Listed below are 20 crystals of four elements with their maximum atomic spin moments, as calculated with r2SCAN in VASP. Before these calculations, all structures had been relaxed using PBEsol. The mean atomic mass came from the formula alone and needed no calculation.

```
crystal              max. spin moment of an atom (μB)  mean atomic mass (u)
TiCuPbH6 (F-43m)                                  0.6                  36.1
CeH3C3O6 (R3m)                                    1.0                  21.2
Al7Co3Ni2Pt2 (P2/m)                               1.2                  62.4
Co6Ni2SiGe3 (P3m1)                                1.5                  59.7
Ca2NiWO6 (Fm-3m)                                  1.7                  41.9
TlNiAgF4 (I4mm)                                   1.8                  63.8
FeRuTeC (Pmn2_1)                                  2.3                  74.1
Mn3Fe6SiGe2 (Immm)                                2.3                  56.1
Zr2Hf3CrN6 (P2/m)                                 2.5                  71.2
HfTiCrN3 (P3m1)                                   2.5                  53.4
Fe12SnPbBi2 (P-6m2)                               2.7                  88.4
ZrHf2Cr3N6 (Amm2)                                 2.9                  57.4
Fe3Ni5Pt3Ir (Pmmm)                                3.3                 103.2
MnFeCoNi9 (P4mm)                                  3.6                  58.2
LiFePO4 (Fdd2)                                    3.7                  22.5
MnFeNiO4 (Imma)                                   3.8                  33.4
LaFe2RuO6 (R3)                                    3.9                  44.8
MnFePd3Pt3 (Amm2)                                 4.0                 126.9
Li2Ta3MnO8 (R3m)                                  4.3                  52.8
MnCdSeS (R3m)                                     4.4                  69.6
```

Of the crystals listed, MnCdSeS had the largest maximum atomic spin moment, 4.4 μB, and TiCuPbH6 had the smallest maximum atomic spin moment, 0.6 μB. Between the maximum atomic spin moment and the mean atomic mass, the table revealed no consistent tendency.